## Calculated density of states near the Fermi level and work function for films that contain cobalt

The density of states near the Fermi level and work function given below were computed for 8 films that contain cobalt at the PBEsol level, with GPAW 26.7.0 used for all runs.

```json
[
  {"crystal": "CoO(001)", "crystal structure": "rock salt", "film": "10.4 Å", "DOS within 0.2 eV of the Fermi level (states/eV per atom)": 1.6, "work function (eV)": 4.31},
  {"crystal": "Co3NiPd2(100)", "crystal structure": "–", "film": "8 Å, Ni at the surface", "DOS within 0.2 eV of the Fermi level (states/eV per atom)": 1.2, "work function (eV)": 4.49},
  {"crystal": "AlCoRu(001)", "crystal structure": "–", "film": "8 Å, Ru at the surface", "DOS within 0.2 eV of the Fermi level (states/eV per atom)": 1.2, "work function (eV)": 4.56},
  {"crystal": "Ti2CoPtSi2(010)", "crystal structure": "P2_1/m", "film": "7.4 Å", "DOS within 0.2 eV of the Fermi level (states/eV per atom)": 0.9, "work function (eV)": 4.61},
  {"crystal": "MnCo2Ge(110)", "crystal structure": "Heusler", "film": "6.0 Å", "DOS within 0.2 eV of the Fermi level (states/eV per atom)": 0.9, "work function (eV)": 4.77},
  {"crystal": "Co2NiSi6(100)", "crystal structure": "I4/mmm", "film": "3.8 Å", "DOS within 0.2 eV of the Fermi level (states/eV per atom)": 0.5, "work function (eV)": 4.81},
  {"crystal": "Co2PtSi6(001)", "crystal structure": "Immm", "film": "22.8 Å", "DOS within 0.2 eV of the Fermi level (states/eV per atom)": 0.3, "work function (eV)": 4.97},
  {"crystal": "FeCo2Pt(110)", "crystal structure": "–", "film": "8 Å, Pt at the surface", "DOS within 0.2 eV of the Fermi level (states/eV per atom)": 1.1, "work function (eV)": 5.31}
]
```

In terms of work function, FeCo2Pt(110) comes out on top with 5.31 eV, and CoO(001) at the bottom with 4.31 eV. Where a crystal has a larger work function than another, its density of states near the Fermi level is in most cases lower. A counterexample is given by FeCo2Pt(110) and Co2NiSi6(100). Although FeCo2Pt(110) has the larger work function (5.31 eV against 4.81 eV), a higher density of states near the Fermi level is obtained for it (1.1 states/eV per atom against 0.5 states/eV per atom). The mean work function is 4.96 eV for the 3 crystals that contain platinum and 4.59 eV for all others in the table.